# Calculated effective electron mass and minimum optical phonon frequency of crystals that contain gallium

Listed below are 6 crystals that contain gallium together with their effective electron mass and minimum optical phonon frequency. Each value comes from a calculation with PBEsol in SIESTA.

| crystal | electron mass (mₑ) | min. optical phonon at Γ (cm⁻¹) |
|---|---|---|
| YGaN2 (P3m1) | 0.15 | 120.2 |
| Ga2CdSe4 (I-4) | 0.13 | 63.5 |
| Ga2HgSe4 (I-4) | 0.10 | 56.2 |
| ZnGa4CdO8 (F-43m) | 0.21 | 122.2 |
| GaP (wurtzite) | 0.19 | 77.5 |
| GaInP2 (P-4m2) | 0.08 | 75.5 |

The minimum optical phonon frequency and the effective electron mass mostly move in the same direction. A crystal with a higher minimum optical phonon frequency usually also has a larger effective electron mass. Comparing YGaN2 with GaP shows an exception. The minimum optical phonon frequency of YGaN2 is higher (120.2 cm⁻¹ against 77.5 cm⁻¹), while its effective electron mass is smaller (0.15 mₑ against 0.19 mₑ). Two crystals with nearly equal minimum optical phonon frequency are YGaN2 (120.2 cm⁻¹) and ZnGa4CdO8 (122.2 cm⁻¹). Their effective electron mass still differs clearly: 0.15 mₑ for YGaN2, 0.21 mₑ for ZnGa4CdO8. At the upper end of the minimum optical phonon frequency values is ZnGa4CdO8, with 122.2 cm⁻¹. At the lower end is Ga2HgSe4, with 56.2 cm⁻¹.